**Computed density of states near the Fermi level and formation energy for a set of crystals of space group P6_3/mmc**

Below are 10 crystals of space group P6_3/mmc with their density of states near the Fermi level and formation energy. All values were calculated with PBEsol using VASP 6.6.1.

```
crystal  DOS within 0.2 eV of the Fermi level (states/eV per atom)  formation energy (eV/atom)
Cd2Bi                                                        0.467                      0.1277
CaNi2Si                                                      0.558                     -0.5654
Zr3C2                                                        0.215                     -0.7757
Fe3Re                                                        1.016                     -0.0896
Zr2InB                                                       0.716                     -0.4620
Li2InPb                                                      0.431                     -0.1306
La3Hg                                                        1.301                     -0.2495
InCuAu                                                       0.187                     -0.0355
Cr2AlGe                                                      1.248                      0.1490
Ba3NaN                                                       0.776                     -0.3769
```

Sorting by formation energy gives no recognisable order in density of states near the Fermi level.